### Crystals that contain indium: band gaps

We calculate the band gaps of 12 crystals that contain indium with G0W0@PBEsol in VASP 6.6.1, and the following table reports the results. All structures enter these calculations after a prior relaxation with r2SCAN. Unlike the other columns, the mean atomic mass requires no calculation, since the formula determines it.

| crystal | mean atomic mass (u) | band gap (eV) |
|---|---|---|
| YInF6 (P4/mmm) | 40 | 8.31 |
| Al3InN4 (Cm) | 31 | 3.62 |
| ScIn3O6 (R3) | 49 | 3.42 |
| ScAl2InN4 (P2/m) | 34 | 3.01 |
| AlInCu2O4 (P2/m) | 42 | 2.23 |
| AlInP2 (Pmn2_1) | 51 | 2.16 |
| Al2InAs2P (I-4m2) | 58 | 1.88 |
| Ga2InBN4 (P3m1) | 40 | 1.76 |
| YScIn2N4 (Cm) | 52 | 1.74 |
| InTlS2 (I4/mcm) | 96 | 1.63 |
| Al2GaInSb4 (P-42m) | 91 | 0.77 |
| InCu7O4 (C2/m) | 52 | 0.48 |

The table shows a general tendency for the mean atomic mass to drop as the band gap grows. ScIn3O6 and Ga2InBN4 depart from the trend. With a band gap of 3.42 eV, ScIn3O6 exceeds Ga2InBN4 (1.76 eV), yet the mean atomic mass of ScIn3O6, 49 u, is higher than that of Ga2InBN4, 40 u.

InTlS2 and InCu7O4 form a further exception. InTlS2 has the larger band gap (1.63 eV against 0.48 eV), but its mean atomic mass of 96 u is higher than the 52 u of InCu7O4. YInF6 shows the largest band gap in the table (8.31 eV), while InCu7O4 shows the smallest (0.48 eV).